## A table of crystals with the cubic perovskite structure with their lattice parameter a and density

Let us work through a set of 13 crystals with the cubic perovskite structure. Their lattice parameter a and density were calculated with the chgnet package at the CHGNet 0.3.0 level and are listed below. Unlike the other columns, the mean atomic mass was not calculated with the method above but worked out from the formula.

\begin{tabular}{lrrr}
\hline
crystal & a (Å) & density (g/cm³) & mean atomic mass (u) \\
\hline
RuPbO3 & 4.000 & 9.24 & 71.25 \\
BaIrO3 & 4.085 & 9.20 & 75.51 \\
HfGeO3 & 4.072 & 7.36 & 59.82 \\
SrHfO3 & 4.144 & 7.33 & 62.82 \\
BaNbO3 & 4.153 & 6.45 & 55.65 \\
SrSnO3 & 4.114 & 6.06 & 50.87 \\
CaSnO3 & 4.067 & 5.11 & 41.36 \\
SrZrO3 & 4.198 & 5.09 & 45.37 \\
CsGeBr3 & 5.600 & 4.21 & 89.05 \\
RbGeI3 & 5.997 & 4.15 & 107.76 \\
CaVO3 & 3.848 & 4.05 & 27.80 \\
CsPbCl3 & 5.743 & 3.91 & 89.29 \\
MgCrO3 & 3.764 & 3.87 & 24.86 \\
\hline
\end{tabular}

In most rows, the mean atomic mass is higher when the lattice parameter a is larger. This is a tendency rather than a strict rule. Compare SrZrO3 and RuPbO3. SrZrO3 has the larger lattice parameter a, 4.198 Å against 4.000 Å. But its mean atomic mass, 45.37 u, is lower than the 71.25 u of RuPbO3. Compare BaIrO3 and CaSnO3. Their lattice parameter a is nearly the same (4.085 Å and 4.067 Å), but their mean atomic mass differs clearly: 75.51 u against 41.36 u. Among the crystals, 10 contain oxygen. Their lattice parameter a averages 4.045 Å, and that of the other crystals averages 5.780 Å. If we sort by lattice parameter a, RbGeI3 comes out on top with 5.997 Å and MgCrO3 ends up last with 3.764 Å.